For 12 crystals that contain sulfur, the band gaps were calculated with LDA using VASP, and the results are gathered in the following table. Before these calculations were carried out, the crystal structures had been relaxed with a different method, PBEsol. The mean atomic mass requires no calculation, since it is fixed by the chemical formula alone. As is usual for LDA, the calculated band gaps are likely to be somewhat smaller than measured values. Calculations like these leave open whether all of the crystals can be produced, and a number of them have so far existed only on paper.

```
crystal	structure	mean atomic mass (u)	band gap (eV)
InCuSeS	R3m	72	0.000
Nb4MnC2S4	P2/m	53	0.000
AlPS4	I-4	31	2.058
BaHfS3	cubic perovskite	82	0.475
Fe2PbS2O	Pmmn	67	0.000
WS3	P4/ncc	70	0.871
NiS2	Pa-3	41	0.000
Ge3TeSeS	Cm	76	0.266
ZrS2	Pca2_1	52	0.788
HgS	P3_221	116	1.210
ZrHfS4	P2_1/c	66	0.269
Zn3SeS2	Cm	57	1.584
```

In this table, the band gap and the mean atomic mass do not appear to be related in any clear way.